## Distance to the site's neighbours and change in volume per atom, calculated for point defects in crystals that contain barium

Below are 17 point defects in crystals that contain barium with their distance to the site's neighbours and change in volume per atom. All values were calculated with PET-OMat-S using UPET 0.3.1.

| crystal | crystal structure | defect | mean distance to neighbours (Å) | change in volume (%) |
|---|---|---|---|---|
| Ba3MoO6 | C2/m | Sr-doped, cell of 40 atoms | 2.51 | -1.7 |
| BaY2O4 | spinel | Ca-doped, cell of 56 atoms | 2.34 | -1.3 |
| BaSrAlGa3 | P3m1 | La-doped, cell of 24 atoms | 3.44 | -1.3 |
| BaNi2As2O8 | R-3 | P-doped, cell of 52 atoms | 1.57 | -0.9 |
| BaNa4S2I2 | P4/mmm | 12.5% Te | 3.55 | -0.6 |
| Ba2TiRuO6 | P4/mmm | 16.7% N | 1.95 | -0.5 |
| BaCu2O2 | I4_1/amd | K-doped, cell of 30 atoms | 2.91 | -0.4 |
| Ba2ZrSnO6 | P4/mmm | In-doped, cell of 40 atoms | 2.17 | 0.4 |
| BaMg4Si3 | P4/mmm | 16.7% Ge | 2.53 | 0.6 |
| BaNiS2 | P4/nmm | 12.5% Al | 2.37 | 1.3 |
| BaZn2P2 | I4/mmm | 25% Ga | 2.50 | 1.6 |
| Ba2TaAlO6 | Fm-3m | Hf-doped, cell of 40 atoms | 2.07 | 2.9 |
| BaCo2Ge2 | I4/mmm | 25% Zn | 2.50 | 3.3 |
| BaWO4 | I4_1/a | Cs-doped, cell of 24 atoms | 2.98 | 4.0 |
| Ba2ZrTiO6 | P4mm | La-doped, cell of 40 atoms | 2.33 | 4.8 |
| BaTaAlPbO6 | F-43m | Cl-doped, cell of 30 atoms | 2.63 | 8.5 |
| BaMo6S8 | R-3 | 16.7% Bi | 3.16 | 11.3 |

The data show no evident relation between the change in volume per atom and the distance to the site's neighbours. Values of distance to the site's neighbours range from 1.57 Å for P-doped BaNi2As2O8 to 3.55 Å for BaNa4S2I2 with 12.5% Te.